The mean nearest-neighbour distance and surface energy of 8 films that contain antimony are listed in the table below. All values were calculated with PET-MAD-S 1.6+D3(BJ) in UPET.

| crystal | crystal structure | film | mean nearest-neighbour distance (Å) | surface energy (J/m²) |
|---|---|---|---|---|
| Li3Zn2SbO6(010) | C2/m | 4.5 Å | 1.944 | 1.41 |
| Al5SbAs3P(010) | Imm2 | 6.1 Å | 2.430 | 0.96 |
| Al2GaBSb2As2(010) | Cm | 8.0 Å | 2.311 | 0.81 |
| Al2Ga3InSb6(010) | Cm | 19.7 Å | 2.657 | 0.73 |
| BiSb(11-20) | R3m | 6.6 Å | 2.862 | 0.72 |
| GaIn2SbAs2(11-20) | P3m1 | 8.8 Å | 2.557 | 0.68 |
| GaInSb2(11-20) | R3m | 8.9 Å | 2.682 | 0.59 |
| In3SbAsP(11-20) | P3m1 | 4.4 Å | 2.584 | 0.56 |

Across the table, a larger mean nearest-neighbour distance mostly coincides with a lower surface energy. The tendency does not hold for BiSb(11-20) and In3SbAsP(11-20). With a mean nearest-neighbour distance of 2.862 Å, BiSb(11-20) exceeds In3SbAsP(11-20) (2.584 Å), but its surface energy, 0.72 J/m², is higher than that of In3SbAsP(11-20), 0.56 J/m².